# Computed Fermi velocity, maximum atomic spin moment and degree of spin polarisation near the Fermi level of crystals that contain manganese

I calculated the Fermi velocity, maximum atomic spin moment and degree of spin polarisation near the Fermi level of 18 crystals that contain manganese with PBE in Quantum ESPRESSO, and the results are in the table below. These values were computed on structures that had already been relaxed with PBEsol. One limitation is that calculations of this kind can't tell whether all these crystals can be made. Some of them have only been described on paper.

| crystal | structure | mean Fermi velocity (×10⁵ m/s) | max. spin moment of an atom (μB) | degree of spin polarisation (%) |
|---|---|---|---|---|
| MnHg | CsCl type | 4.10 | 3.78 | 62.21 |
| MnBi | NiAs type | 5.42 | 3.46 | 4.15 |
| MnNiTe2 | P-3m1 | 4.47 | 3.42 | 15.71 |
| MnNiRuGe | F-43m | 3.05 | 3.30 | 33.93 |
| MnCoNiPt | Pmm2 | 2.58 | 3.16 | 23.35 |
| Mn2ZnNi | P4/mmm | 3.19 | 3.14 | 46.02 |
| MnNi2Si | Heusler | 3.94 | 3.14 | 30.17 |
| MnSb | NiAs type | 3.29 | 2.93 | 21.79 |
| MnRu2Si | Heusler | 3.02 | 2.84 | 95.16 |
| MnZn | CsCl type | 3.17 | 2.82 | 32.74 |
| MnAs | NiAs type | 3.46 | 2.59 | 16.62 |
| Mn2NCl | P3m1 | 1.86 | 2.53 | 63.90 |
| MnFe2Si | Heusler | 1.34 | 2.40 | 97.55 |
| Mn2NCl | P-4m2 | 2.31 | 2.12 | 54.01 |
| MnWAsP | P3m1 | 3.48 | 1.88 | 1.56 |
| MnAl | CsCl type | 2.67 | 1.85 | 81.57 |
| MnCoRu2 | P3m1 | 3.30 | 0.61 | 7.37 |
| Mn3Pd | Cu3Au type | 3.17 | 0.50 | 17.19 |

The degree of spin polarisation near the Fermi level and the Fermi velocity mostly move in opposite directions here: when the degree of spin polarisation near the Fermi level is higher, the Fermi velocity tends to be lower. MnHg and Mn3Pd go against this. The degree of spin polarisation near the Fermi level of MnHg is higher (62.21 % against 17.19 %), but its Fermi velocity is higher than that of Mn3Pd (4.10 ×10⁵ m/s against 3.17 ×10⁵ m/s). For the 3 crystals that contain silicon, the average degree of spin polarisation near the Fermi level is 74.29 %. For all the others it is 32.14 %. The degree of spin polarisation near the Fermi level ranges from 1.56 % for MnWAsP to 97.55 % for MnFe2Si. No uniform trend of the degree of spin polarisation near the Fermi level accompanies the steps down the group in MnAs 16.62 %, MnSb 21.79 %, MnBi 4.15 %.